### Crystals that contain tellurium: calculated effective electron mass, elastic constant C12, electronic permittivity and formation energy

We calculate the effective electron mass, elastic constant C12, electronic permittivity and formation energy of 12 crystals that contain tellurium with PBEsol in VASP, and the table below gives the results.

\begin{tabular}{lrrrrr}
\hline
crystal & structure & electron mass (mₑ) & C12 (GPa) & electronic relative permittivity & formation energy (eV/atom) \\
\hline
BeTeO4 & I-4 & 0.7 & -8.6 & 3.170 & -1.4310 \\
Li2Te & antifluorite & 0.3 & 17.1 & 5.078 & -1.0284 \\
ZnBeTe2 & P3m1 & 0.3 & 35.8 & 8.068 & -0.3408 \\
KLiZnTe2 & I-4m2 & 0.2 & 6.7 & 6.398 & -0.8234 \\
K3NaTe2O6 & P-3 & 1.2 & 25.3 & 3.079 & -1.5427 \\
Mg2Zn2CdTe5 & I-4m2 & 0.1 & 22.6 & 7.554 & -0.5485 \\
CsLaTe2 & R-3m & 0.5 & 13.9 & 6.343 & -1.4615 \\
KLiMgTe2 & I-4m2 & 0.2 & 6.9 & 5.147 & -1.0062 \\
BaTeO4 & I4\_1/a & 0.5 & 62.6 & 3.635 & -1.8167 \\
Mg3Te2Se & I-4m2 & 0.2 & 24.9 & 5.397 & -0.9386 \\
CuTeCN & P6\_3mc & 0.7 & 28.8 & 5.421 & 0.3754 \\
MgZn2Te3 & I-4m2 & 0.1 & 22.2 & 7.758 & -0.5258 \\
\hline
\end{tabular}

BeTeO4 gives the lowest elastic constant C12 we find in this table, -8.6 GPa, while BaTeO4 gives the highest elastic constant C12, 62.6 GPa. For these crystals, the effective electron mass tells us little about the elastic constant C12: the two show no clear relation.